The following table reports calculated change in volume per atom, distance to the site's neighbours, substitution energy and density of states near the Fermi level for 9 silicon-doped crystals, obtained with r2SCAN in the unnamed plane-wave code.

```
crystal   crystal structure                      defect  change in volume (%)  mean distance to neighbours (Å)  substitution energy (eV)  DOS within 0.4 eV of the Fermi level (states/eV per atom)
TiC               rock salt  Si-doped, cell of 54 atoms                  2.04                           2.3369                      3.51                                                       0.15
MgGa3Ni4               R-3m  Si-doped, cell of 32 atoms                 −0.37                           2.3739                     −0.24                                                       0.44
Nb5C2N3               P-6m2  Si-doped, cell of 40 atoms                  2.53                           2.3954                      3.30                                                       0.44
TaC               rock salt  Si-doped, cell of 54 atoms                  1.85                           2.4103                      3.98                                                       0.30
AlNi              CsCl type  Si-doped, cell of 32 atoms                  1.14                           2.5717                      2.22                                                       0.36
AlAs              rock salt  Si-doped, cell of 32 atoms                 −0.29                           2.5865                      1.05                                                       0.32
Hf2Ge                I4/mcm  Si-doped, cell of 24 atoms                 −0.43                           2.7644                     −0.20                                                       0.39
Mn3Al10            P6_3/mmc  Si-doped, cell of 26 atoms                 −0.50                           2.8063                      0.56                                                       0.39
Ti5Al2C3               R-3m  Si-doped, cell of 40 atoms                 −0.82                           2.9453                     −0.31                                                       0.32
```

The change in volume per atom ranges from −0.82 % for Si-doped Ti5Al2C3 to 2.53 % for Si-doped Nb5C2N3. A larger change in volume per atom is, for most of the crystals, accompanied by a higher substitution energy.

This trend is not without exceptions. Si-doped MgGa3Ni4 has a larger change in volume per atom than Si-doped Mn3Al10 (−0.37 % against −0.50 %), yet its substitution energy is lower (−0.24 eV against 0.56 eV). The same kind of exception also holds for Si-doped Nb5C2N3 and Si-doped TaC, where the change in volume per atom of Si-doped Nb5C2N3 (2.53 %) is larger than that of Si-doped TaC (1.85 %), although the substitution energy of Si-doped Nb5C2N3 (3.30 eV) is lower than the 3.98 eV of Si-doped TaC.

Each defect is neutral, and its energy is stated for atoms exchanged with the pure elements.